Calculated elastic constant C33, band gap, elastic constant C11 and shear modulus for crystals that contain nitrogen

The following table holds calculated values of the elastic constant C33, band gap, elastic constant C11 and shear modulus for 14 crystals that contain nitrogen. The calculations were done with r2SCAN in VASP.

| crystal | structure | C33 (GPa) | band gap (eV) | C11 (GPa) | shear modulus (GPa) |
|---|---|---|---|---|---|
| AlGa2N3 | P-3m1 | 605 | 2.3 | 549 | 179 |
| Sc3InN4 | P4/mmm | 357 | 0.7 | 420 | 144 |
| Mg3BN3 | P4/mmm | 291 | 0.6 | 300 | 59 |
| Sc5InN6 | P4/mmm | 357 | 0.5 | 427 | 151 |
| Sc3AlN4 | P4/mmm | 419 | 0.5 | 449 | 171 |
| KYCdN2 | P-4m2 | 60 | 0.4 | 104 | 21 |
| In6AsN5 | P31m | 207 | 0.0 | 187 | 48 |
| TiMoN2 | P4/mmm | 603 | 0.0 | 469 | 125 |
| TaW2N3 | R32 | 770 | 0.0 | 674 | 202 |
| ZrMoCN | P4/mmm | 520 | 0.0 | 581 | 171 |
| Zr2CN | P4/mmm | 523 | 0.0 | 490 | 186 |
| AlBSbN | P3m1 | 269 | 0.0 | 260 | 54 |
| TaN | wurtzite | 550 | 0.0 | 347 | 79 |
| ZrTiCN | P4/mmm | 496 | 0.0 | 527 | 188 |

The elastic constant C11 ranges from 104 GPa for KYCdN2 to 674 GPa for TaW2N3. Where the elastic constant C11 is higher, the shear modulus is mostly higher too. An exception is seen with ZrMoCN and Zr2CN: ZrMoCN has the higher elastic constant C11 (581 GPa against 490 GPa), yet its shear modulus (171 GPa) is lower than that of Zr2CN (186 GPa).